Films with (110) faces that contain tellurium: calculated band gap, ionisation energy and electron affinity

Listed here are 7 films with (110) faces that contain tellurium together with their band gap, ionisation energy and electron affinity, as calculated in VASP at the HSE06 level. The crystal structures were relaxed beforehand with r2SCAN.

\begin{tabular}{lrrrrr}
\hline
crystal & crystal structure & film & band gap (eV) & ionisation energy (eV) & electron affinity (eV) \\
\hline
CdPb4Te5(110) & I4/m & 7.1 Å & 1.464 & 4.7 & 3.2 \\
TiRuTe(110) & half-Heusler & 10.7 Å & 0.880 & 4.4 & 3.5 \\
SnTe(110) & rock salt & 4.5 Å & 1.359 & 4.9 & 3.5 \\
SnPbTe2(110) & P4/mmm & 9.6 Å & 0.737 & 4.4 & 3.7 \\
HgCdTe2(110) & Pmc2\_1 & 8.0 Å & 1.685 & 5.6 & 3.9 \\
LaBiTe2O(110) & P4/nmm & 8.5 Å & 0.907 & 4.8 & 3.9 \\
HgTe(110) & zinc blende & 6.9 Å & 1.373 & 5.3 & 4.0 \\
\hline
\end{tabular}

On the whole, the band gap tends to be larger where the ionisation energy is higher. Compare SnTe(110) and CdPb4Te5(110): the ionisation energy is higher for SnTe(110) (4.9 eV as opposed to 4.7 eV), yet the band gap of SnTe(110) is smaller, at 1.359 eV against 1.464 eV.